Using SIESTA, LDA calculations were carried out for 10 crystals that contain tantalum. The table holds their calculated volume per atom, density and formation energy. Mean atomic masses were taken from the chemical formulas, not from the calculations.

| crystal | structure | volume per atom (Å³) | density (g/cm³) | formation energy (eV/atom) | mean atomic mass (u) |
|---|---|---|---|---|---|
| ScTaO4 | Pc | 10.4 | 7.716 | -3.6974 | 48.32 |
| HfTa3CN3 | Pm-3m | 10.6 | 15.146 | -1.5573 | 96.92 |
| HfTaW2N4 | Cm | 10.3 | 15.748 | -1.4919 | 97.89 |
| TaNbN | P4/nmm | 12.7 | 12.595 | -1.1208 | 95.95 |
| Ta6WC7 | C2/m | 10.7 | 15.063 | -0.6115 | 96.69 |
| TaPt5 | C2/m | 15.0 | 21.388 | -0.5595 | 192.73 |
| TaNbMo2As8 | Cm | 17.1 | 8.619 | -0.4029 | 88.76 |
| TaTe4 | P4/mcc | 28.1 | 8.171 | -0.2403 | 138.27 |
| Ta3Mo5 | Pmmm | 15.8 | 13.430 | -0.1308 | 127.82 |
| TaW | CsCl type | 16.2 | 18.716 | -0.1163 | 182.39 |

Across the table, the density ranged from 7.716 g/cm³ for ScTaO4 to 21.388 g/cm³ for TaPt5. The mean atomic mass mostly rose with the density across the table. An exception appeared between Ta6WC7 and TaTe4. The density was 15.063 g/cm³ for Ta6WC7 and 8.171 g/cm³ for TaTe4, but the mean atomic mass was 96.69 u and 138.27 u, so the mean atomic mass of Ta6WC7 was lower. Although its atoms were heavier on average, TaTe4 had the lower density of the two. This followed from its larger volume per atom (28.1 Å³ for TaTe4, 10.7 Å³ for Ta6WC7), since density is mean atomic mass over volume per atom. A further departure was recorded for HfTa3CN3 relative to Ta3Mo5. Its density was higher (15.146 g/cm³ against 13.430 g/cm³), and its mean atomic mass was nevertheless lower (96.92 u against 127.82 u). Ta3Mo5 was less dense than HfTa3CN3 even though its atoms were heavier. The reason was that they took up more room, with a volume per atom of 15.8 Å³ against 10.6 Å³. Density is the mean atomic mass divided by the volume per atom, so the extra room more than offset the heavier atoms.